Using CP2K 2026.2 and PBE, the work function and density of states near the Fermi level were calculated for 7 sheets that contain tungsten, as listed in the table below. Before these calculations, all structures had been relaxed with PBE+D3(BJ).

| crystal | form | work function (eV) | DOS within 0.2 eV of the Fermi level (states/eV per atom) |
|---|---|---|---|
| NbWSe4 | single layer | 5.3 | 0.58 |
| TaWSe4 | 2 layers | 5.3 | 0.55 |
| TaWS4 | single layer | 5.8 | 0.42 |
| NbWTe4 | single layer | 4.6 | 0.26 |
| ReWSe4 | single layer | 4.7 | 0.24 |
| W3MoTe7Se | 2 layers | 4.3 | 0.24 |
| WMoTe4 | single layer | 4.3 | 0.19 |

The density of states near the Fermi level mostly rises along with the work function. TaWS4 does not fit this tendency. Its work function is larger than that of NbWSe4 (5.8 eV against 5.3 eV), yet its density of states near the Fermi level is lower (0.42 states/eV per atom against 0.58 states/eV per atom). Averaged over the 3 crystals that contain tellurium, the work function is 4.4 eV. For the rest it is 5.3 eV.